The following table contains the Young's modulus, volume per atom and bulk modulus of 10 crystals of space group Pmmm. None of the values are measured. They were obtained from calculations with PBEsol in the unnamed code.

<table>
<tr><th>crystal</th><th>Young's modulus (GPa)</th><th>volume per atom (Å³)</th><th>bulk modulus (GPa)</th></tr>
<tr><td>Cs2Pb2I3Br3</td><td>20.89</td><td>44.68</td><td>19.1</td></tr>
<tr><td>Sn4Se3S</td><td>80.48</td><td>25.69</td><td>56.6</td></tr>
<tr><td>NaAgCl2</td><td>30.61</td><td>21.02</td><td>37.4</td></tr>
<tr><td>NiCuPd4Sn2</td><td>162.53</td><td>14.83</td><td>173.1</td></tr>
<tr><td>Al4NiPt2Ru</td><td>175.67</td><td>13.33</td><td>200.5</td></tr>
<tr><td>CoNiW2</td><td>347.27</td><td>12.83</td><td>295.9</td></tr>
<tr><td>Zn6Ni5Au</td><td>172.27</td><td>12.12</td><td>167.4</td></tr>
<tr><td>Hf3VN4</td><td>402.10</td><td>10.83</td><td>267.3</td></tr>
<tr><td>Ti3NbN4</td><td>491.50</td><td>9.62</td><td>309.2</td></tr>
<tr><td>Ti4CN3</td><td>499.82</td><td>9.43</td><td>293.1</td></tr>
</table>

The Young's modulus and the volume per atom tend to move in opposite directions: most crystals with a higher Young's modulus have a smaller volume per atom. The comparison of Sn4Se3S with NaAgCl2 runs against this pattern. Although Sn4Se3S has a higher Young's modulus (80.48 GPa versus 30.61 GPa), its volume per atom of 25.69 Å³ is larger than that of NaAgCl2 (21.02 Å³). The values of volume per atom span the interval between Ti4CN3, at 9.43 Å³, and Cs2Pb2I3Br3, at 44.68 Å³.